### Values of volume per atom, formation energy and density for crystals that contain gallium

Values of volume per atom, formation energy and density are given for 20 crystals that contain gallium. They were obtained from PBEsol calculations run in VASP. Unlike the other columns, the mean atomic mass requires no calculation beyond the formula.

```
crystal,volume per atom (Å³),mean atomic mass (u),formation energy (eV/atom),density (g/cm³)
Al3GaP4 (Cc),20.4,34,-0.5297,2.8
GaAlP2 (P3m1),20.3,40,-0.4814,3.2
K2Ga2TeSO2 (Pmm2),22.8,51,-1.1196,3.7
Al6GaSbN8 (Pm),11.3,29,-1.0189,4.3
Ga2AsP (P-4m2),21.3,61,-0.3521,4.8
Al3GaSe6 (R3),20.6,62,-0.7089,5.0
AlGaIn4Sb2As4 (P3m1),28.5,92,-0.1746,5.3
BaSrGa2As2 (Pm),26.6,86,-0.7175,5.4
ScGaCu2O4 (P-6m2),11.8,38,-1.8958,5.4
AlGa5BiAs5 (P3m1),24.1,80,-0.2238,5.5
Al2Ga3InSb3N3 (P31m),19.6,65,-0.1654,5.5
GaInSbAs (Ima2),28.4,95,-0.1309,5.6
SrCaTaGaO6 (I-4),11.9,47,-2.8685,6.6
Ga3Bi2As (P3m1),28.6,117,-0.0133,6.8
MnGa2PbO6 (P-6m2),12.1,50,-1.2735,6.8
GaPbBO4 (Pnma),12.2,50,-1.9840,6.8
Ti2GaRh (Pmmm),14.7,67,-0.6139,7.6
GaInCu2W4O16 (C2),11.1,54,-1.8839,8.1
Ga4AgAu (Pmn2_1),17.5,97,-0.0707,9.2
Ga2Ir (P4/mmm),17.2,111,-0.2963,10.7
```

Extremes of volume per atom: maximum 28.6 Å³ (Ga3Bi2As), minimum 11.1 Å³ (GaInCu2W4O16). The table shows a broad positive relation between formation energy and volume per atom: a higher formation energy usually accompanies a larger volume per atom. An exception is Ga4AgAu: its formation energy is higher than that of BaSrGa2As2 (−0.0707 eV/atom against −0.7175 eV/atom), yet its volume per atom is smaller (17.5 Å³ against 26.6 Å³). Averaged over the 6 crystals that contain arsenic, the volume per atom is 26.2 Å³. The average over the others is 16.0 Å³.